Computed values of minimum direct gaps for crystals that contain germanium

For 14 crystals that contain germanium, the table gives the minimum direct gaps as calculated with HSE06 in the unnamed code. Before these calculations, the structures were relaxed with r2SCAN. Unlike the other columns, the mean atomic mass is taken from the formula, not from the calculations.

| crystal | structure | minimum direct gap (eV) | mean atomic mass (u) |
|---|---|---|---|
| Cd2Ge2Sb3P | C2 | 0.36 | 96 |
| CdGeAs2 | I-42d | 0.45 | 84 |
| Hf2GeN4 | P-3m1 | 1.33 | 69 |
| Sc2GeTe3Se | Imm2 | 0.93 | 89 |
| Zr2SiGeO8 | I-4m2 | 6.72 | 34 |
| ZnAg2GeTe4 | I-4 | 0.87 | 108 |
| Si4Ge | C2/m | 1.47 | 37 |
| Zn2Ge2Sb3P | C2 | 0.81 | 84 |
| ZnCu2GeSe4 | I-4 | 1.05 | 73 |
| In2Ge3O6 | I4/mmm | 1.76 | 49 |
| Al2SiGeO7 | Cm | 5.71 | 24 |
| MgGe2TeO6 | Fm-3m | 3.43 | 39 |
| MgGeAsP | I2_12_12_1 | 1.96 | 51 |
| Mg2Ge | antifluorite | 1.79 | 40 |

The minimum direct gap ranges from 0.36 eV for Cd2Ge2Sb3P to 6.72 eV for Zr2SiGeO8. A larger minimum direct gap is, for the most part, accompanied by a lower mean atomic mass. Compare MgGeAsP and Si4Ge: the first has the larger minimum direct gap, 1.96 eV against 1.47 eV, but its mean atomic mass is higher, 51 u against 37 u. A mean minimum direct gap of 4.41 eV is found for the 4 crystals that contain oxygen, compared with 1.10 eV for the rest.